Band gap and ionisation energy across a set of films with (010) faces

We start from 6 films with (010) faces. For each of them the table gives the band gap and ionisation energy, calculated at the r2SCAN level with the unnamed code. Keep in mind that the geometries come from a PBE relaxation carried out beforehand.

\begin{tabular}{lrrrr}
\hline
crystal & crystal structure & film & band gap (eV) & ionisation energy (eV) \\
\hline
GeSn(010) & P2\_1/m & 6.6 Å, H-capped & 1.074 & 4.79 \\
SiGe(010) & Amm2 & 5.9 Å, H-capped & 1.633 & 4.84 \\
Al2Ga3SbAs4(010) & Imm2 & 8.3 Å & 1.095 & 5.07 \\
Ga2InAs3(010) & Imm2 & 6.2 Å & 0.453 & 5.24 \\
BaAu2PbO4(010) & C2/m & 3.8 Å & 0.789 & 5.63 \\
Al2AsP(010) & Cm & 9.9 Å & 1.235 & 5.79 \\
\hline
\end{tabular}

The band gap is largest for SiGe(010), at 1.633 eV, and smallest for Ga2InAs3(010), at 0.453 eV. In this table the band gap and the ionisation energy show no clear relation to each other.